**Table of density of states near the Fermi level and defect formation energy for point defects in crystals that contain tungsten**

This table gives calculated density of states near the Fermi level and defect formation energy for 18 point defects in crystals that contain tungsten. The method is PBEsol, and the calculations were done in VASP.

| crystal | crystal structure | defect | DOS within 0.4 eV of the Fermi level (states/eV per atom) | defect formation energy (eV) |
|---|---|---|---|---|
| WMo7 | Im-3m | Mo-on-W antisite, cell of 32 atoms | 0.6 | 0.0 |
| WMo | Cmme | H interstitial, cell of 37 atoms | 0.5 | 0.5 |
| WMoB | P3m1 | B vacancy, cell of 26 atoms | 0.5 | 2.2 |
| TaWMoSi6 | Cm | W-on-Si antisite (next to 2 Mo, 5 Si and 3 Ta), cell of 27 atoms | 0.2 | 3.1 |
| YTaW4 | F-43m | Y vacancy, cell of 23 atoms | 0.7 | 5.5 |
| WSiC2 | P3m1 | W vacancy (site 2 of 2), cell of 31 atoms | 0.3 | 2.8 |
| WMo5 | P4/mmm | C interstitial, cell of 25 atoms | 0.6 | 1.8 |
| ReW3 | Pm-3n | Re vacancy, cell of 31 atoms | 0.7 | 3.9 |
| Nb2VWO8 | Cmm2 | O vacancy (site 1 of 4), cell of 23 atoms | 0.5 | 5.8 |
| WMoC2 | Pmm2 | Mo vacancy, cell of 31 atoms | 0.3 | 6.5 |
| WMo7N8 | Cm | O interstitial, cell of 33 atoms | 0.3 | 1.6 |
| W4Si5Ge3 | Cm | Si-on-Ge antisite (site 1 of 3), cell of 36 atoms | 0.2 | -0.7 |
| ReWO6 | P4/mmm | H interstitial, cell of 33 atoms | 0.2 | 1.4 |
| ZrWN2 | P-6m2 | N vacancy (next to 3 W and 2 Zr), cell of 31 atoms | 0.4 | 1.7 |
| CrWB8 | C2/m | B vacancy (site 2 of 4), cell of 29 atoms | 0.2 | 2.9 |
| ZrHf2W3N6 | P-6 | W vacancy (6-fold site), cell of 35 atoms | 0.2 | 2.6 |
| Hf2WMoO10 | Cm | O vacancy (site 7 of 8), cell of 27 atoms | 0.1 | 3.3 |
| TaW2MoN4 | P3m1 | Ta vacancy, cell of 31 atoms | 0.5 | 0.8 |

Knowing the defect formation energy of a crystal here says little about its density of states near the Fermi level. The defect formation energy is highest for the Mo vacancy in WMoC2, at 6.5 eV, and lowest for the Si-on-Ge antisite in W4Si5Ge3, at -0.7 eV. Defect energies are for neutral defects, with atoms exchanged with the pure elements.